**Films that contain calcium compared by mean nearest-neighbour distance, electron affinity and band gap**

The table lists the mean nearest-neighbour distance, electron affinity and band gap of 12 films that contain calcium, calculated with PBEsol in SIESTA.

```json
[
  {"crystal": "CaMg2Bi2(0001)", "crystal structure": "P-3m1", "film": "7.6 Å", "mean nearest-neighbour distance (Å)": 2.938, "electron affinity (eV)": 2.892, "band gap (eV)": 0.63},
  {"crystal": "CaBr2(001)", "crystal structure": "rutile", "film": "11.0 Å", "mean nearest-neighbour distance (Å)": 2.799, "electron affinity (eV)": 1.685, "band gap (eV)": 4.31},
  {"crystal": "CaCl2(010)", "crystal structure": "Pnnm", "film": "9.6 Å", "mean nearest-neighbour distance (Å)": 2.678, "electron affinity (eV)": 2.285, "band gap (eV)": 5.29},
  {"crystal": "CaZn2SbAs(11-20)", "crystal structure": "P3m1", "film": "4.3 Å", "mean nearest-neighbour distance (Å)": 2.609, "electron affinity (eV)": 2.870, "band gap (eV)": 1.73},
  {"crystal": "SrCaAl4Si4(11-20)", "crystal structure": "–", "film": "8 Å, Sr at the surface", "mean nearest-neighbour distance (Å)": 2.591, "electron affinity (eV)": 3.025, "band gap (eV)": 0.28},
  {"crystal": "CaAl2Si2(11-20)", "crystal structure": "–", "film": "8 Å, Ca at the surface", "mean nearest-neighbour distance (Å)": 2.586, "electron affinity (eV)": 3.368, "band gap (eV)": 0.39},
  {"crystal": "CaIn2P2(11-20)", "crystal structure": "P6_3/mmc", "film": "4.0 Å", "mean nearest-neighbour distance (Å)": 2.564, "electron affinity (eV)": 3.289, "band gap (eV)": 0.67},
  {"crystal": "CaCu2S2(11-20)", "crystal structure": "P-3m1", "film": "7.7 Å", "mean nearest-neighbour distance (Å)": 2.364, "electron affinity (eV)": 2.341, "band gap (eV)": 1.55},
  {"crystal": "Ca2NCl(11-20)", "crystal structure": "P-3m1", "film": "7.2 Å", "mean nearest-neighbour distance (Å)": 2.364, "electron affinity (eV)": 0.796, "band gap (eV)": 1.33},
  {"crystal": "CaF2(010)", "crystal structure": "Pmc2_1", "film": "16.7 Å", "mean nearest-neighbour distance (Å)": 2.242, "electron affinity (eV)": 1.909, "band gap (eV)": 5.80},
  {"crystal": "CaHfO2F2(11-20)", "crystal structure": "R3m", "film": "7.4 Å", "mean nearest-neighbour distance (Å)": 2.073, "electron affinity (eV)": 1.167, "band gap (eV)": 4.41},
  {"crystal": "CaSO4(110)", "crystal structure": "F-43m", "film": "6.0 Å", "mean nearest-neighbour distance (Å)": 1.619, "electron affinity (eV)": 1.951, "band gap (eV)": 5.38}
]
```

CaF2(010) has the largest band gap in the table (5.80 eV). The smallest band gap is found for SrCaAl4Si4(11-20) (0.28 eV). As a rule, a larger band gap goes with a smaller electron affinity, though not in every case. Compare CaCl2(010) (band gap 5.29 eV, electron affinity 2.285 eV) with Ca2NCl(11-20) (band gap 1.33 eV, electron affinity 0.796 eV). The band gap is larger for CaCl2(010), but the electron affinity is larger, contrary to the tendency.